### Silicon-doped crystals that contain phosphorus and their computed distance to the site's neighbours and change in volume per atom

Calculations with PBE in VASP supply the distance to the site's neighbours and change in volume per atom of 13 silicon-doped crystals that contain phosphorus, and the table collects the results.

<table>
<tr><th>crystal</th><th>crystal structure</th><th>defect</th><th>mean distance to neighbours (Å)</th><th>change in volume (%)</th></tr>
<tr><td>AlInSbP</td><td>Pmm2</td><td>Si-doped, cell of 32 atoms</td><td>2.4953</td><td>−1.312</td></tr>
<tr><td>AlGa2P3</td><td>C222</td><td>Si-doped, cell of 24 atoms</td><td>2.2981</td><td>−0.883</td></tr>
<tr><td>Al4Sb2AsP</td><td>R3m</td><td>Si-doped, cell of 32 atoms</td><td>2.4616</td><td>0.418</td></tr>
<tr><td>Ga6AsP5</td><td>R3</td><td>Si-doped, cell of 24 atoms</td><td>2.2985</td><td>−0.384</td></tr>
<tr><td>Al5In2P7</td><td>R3m</td><td>Si-doped, cell of 42 atoms</td><td>2.3444</td><td>−0.455</td></tr>
<tr><td>Al4Sb3P</td><td>P-43m</td><td>Si-doped, cell of 32 atoms</td><td>2.4601</td><td>−1.627</td></tr>
<tr><td>Al2Ga3As2P3</td><td>Cm</td><td>Si-doped, cell of 30 atoms</td><td>2.4230</td><td>−0.038</td></tr>
<tr><td>BP</td><td>zinc blende</td><td>Si-doped, cell of 54 atoms</td><td>2.0165</td><td>0.272</td></tr>
<tr><td>InBP2</td><td>P-4m2</td><td>Si-doped, cell of 32 atoms</td><td>2.2930</td><td>−2.307</td></tr>
<tr><td>GaP</td><td>wurtzite</td><td>Si-doped, +0.75% biaxial strain in the (0001) plane, cell of 36 atoms</td><td>2.3050</td><td>−0.800</td></tr>
<tr><td>GaInAsP</td><td>Pm</td><td>Si-doped, cell of 24 atoms</td><td>2.5293</td><td>−0.434</td></tr>
<tr><td>Ca3Ag3BiP2</td><td>P-6</td><td>Si-doped, cell of 27 atoms</td><td>2.9297</td><td>0.625</td></tr>
<tr><td>GaB2P3</td><td>I-4m2</td><td>Si-doped, cell of 30 atoms</td><td>2.0426</td><td>0.094</td></tr>
</table>

Comparing the change in volume per atom with the distance to the site's neighbours across the table, we find no consistent pattern connecting them. A mean distance to the site's neighbours of 2.1174 Å is found for the 3 crystals that contain boron, against 2.4545 Å for all the rest.